The table lists the minimum direct gap and mean nearest-neighbour distance of 6 crystals that contain silicon, all calculated with r2SCAN in GPAW 26.7.0.

```
crystal,minimum direct gap (eV),mean nearest-neighbour distance (Å)
Si3Ge4Sn (Amm2),0.364,2.43
Si5Ge7 (P3m1),0.563,2.40
Si3Ge (Pmma),0.840,2.37
HfSiC2 (Pmc2_1),0.667,1.95
Zr3SiO8 (P-43m),4.472,1.90
SiGeO4 (C2),5.125,1.68
```

The mean nearest-neighbour distance ranges from 1.68 Å for SiGeO4 to 2.43 Å for Si3Ge4Sn. Crystals with a larger mean nearest-neighbour distance tend to have a smaller minimum direct gap. One exception involves Si3Ge and HfSiC2. Although Si3Ge has the larger mean nearest-neighbour distance, with 2.37 Å against 1.95 Å, its minimum direct gap of 0.840 eV is larger than that of HfSiC2, 0.667 eV.